Below are the elastic constant C44 and elastic constant C11 of 8 crystals of three elements. None of these values is measured: each was calculated with PET-OMat-S, using UPET.

| crystal | C44 (GPa) | C11 (GPa) |
|---|---|---|
| Zr3Hf2In (P-6m2) | 40.5 | 146.96 |
| TiSi4C5 (I-4m2) | 66.3 | 422.57 |
| CrCuTe2 (P4/mmm) | 12.0 | 98.43 |
| TaSi2C3 (I-4m2) | 55.7 | 367.63 |
| Sc5In2N7 (I-4m2) | 63.4 | 209.64 |
| K3Na3Bi2 (P-6m2) | 3.7 | 17.52 |
| Ba3Pb2O7 (I4/mmm) | 49.1 | 167.08 |
| ScInAg2 (Heusler) | 54.9 | 91.57 |

At the top of the range for elastic constant C44 is TiSi4C5, with 66.3 GPa. At the bottom is K3Na3Bi2, with 3.7 GPa. There is a general tendency for the elastic constant C44 to rise with the elastic constant C11: a higher elastic constant C11 mostly goes with a higher elastic constant C44. The trend does not hold everywhere. Compare Zr3Hf2In and ScInAg2, with an elastic constant C11 of 146.96 GPa and 91.57 GPa respectively. Although Zr3Hf2In has the higher elastic constant C11, its elastic constant C44 of 40.5 GPa is lower than the 54.9 GPa found for ScInAg2.